# Calculated values of band gap, volume per atom and density across crystals of space group Pnma

This table collects the calculated band gap, volume per atom and density of 11 crystals of space group Pnma. VASP serves for all calculations, which use HSE06+D3.

```
crystal  band gap (eV)  volume per atom (Å³)  density (g/cm³)
CO2                8.4                  15.3              1.6
H4CN2O             6.9                   8.2              1.5
PbH3F              5.6                  16.4              4.6
H4CSN2             4.6                  10.9              1.5
SeC                4.2                  32.9              2.3
TeH4CN2            3.7                  14.1              2.5
HgS                2.7                  26.1              7.4
HgO                2.6                  17.2             10.4
HgSe               2.1                  28.8              8.1
Sb2S3              1.9                  24.6              4.6
Te2C               1.6                  38.1              3.9
```

The volume per atom ranges from 8.2 Å³ for H4CN2O to 38.1 Å³ for Te2C. A larger volume per atom mostly goes with a smaller band gap in this set. SeC and HgO illustrate a departure: the volume per atom is 32.9 Å³ for SeC and 17.2 Å³ for HgO, but the band gap of SeC (4.2 eV) is larger than that of HgO (2.6 eV). We split the table into the 3 crystals that contain nitrogen and the others. Their mean volume per atom is 11.1 Å³ and 24.9 Å³, respectively.